Using VASP at the HSE06 level, I obtained the band gap, ionisation energy and electron affinity for 11 films with (0001) faces, as tabulated below. The structures used here had been relaxed beforehand with PBE, a different method.

| crystal | crystal structure | film | band gap (eV) | ionisation energy (eV) | electron affinity (eV) |
|---|---|---|---|---|---|
| K3P(0001) | P6_3/mmc | 20.3 Å | 0.73 | 2.4 | 1.7 |
| Ge3H(0001) | – | 10 Å, H-capped, H at the surface | 0.76 | 4.7 | 4.0 |
| Ge(0001) | P6_3/mmc | 10.0 Å, H-capped | 0.76 | 4.7 | 4.0 |
| Sn3N4(0001) | P6_3/m | 8.7 Å | 0.86 | 6.4 | 5.5 |
| Ge3N4(0001) | P6_3/m | 7.8 Å | 1.80 | 6.8 | 4.9 |
| Rh2O3(0001) | R-3c | 9.4 Å | 1.90 | 6.1 | 4.2 |
| Cu3AgO2(0001) | R-3m | 6.1 Å | 2.20 | 6.3 | 4.1 |
| GeO2(0001) | P3_121 | 5.8 Å | 3.48 | 9.4 | 5.9 |
| MgO(0001) | P6_3/mmc | 12.7 Å | 4.81 | 6.7 | 1.9 |
| SiO2(0001) | P3_221 | 9.2 Å | 5.23 | 9.6 | 4.4 |
| Al2O3(0001) | R-3c | 8.7 Å | 6.26 | 7.8 | 1.6 |

Crystals with a higher ionisation energy tend to have a larger band gap as well. Compare Sn3N4(0001) and Rh2O3(0001). The ionisation energy of Sn3N4(0001) is higher (6.4 eV against 6.1 eV), but its band gap is smaller (0.86 eV against 1.90 eV), contrary to the tendency. The mean band gap is 3.98 eV for the 6 crystals that contain oxygen and 0.98 eV for those that do not. Although the ionisation energy of Ge3N4(0001) (6.8 eV) is close to that of MgO(0001) (6.7 eV), their band gaps differ markedly, at 1.80 eV and 4.81 eV.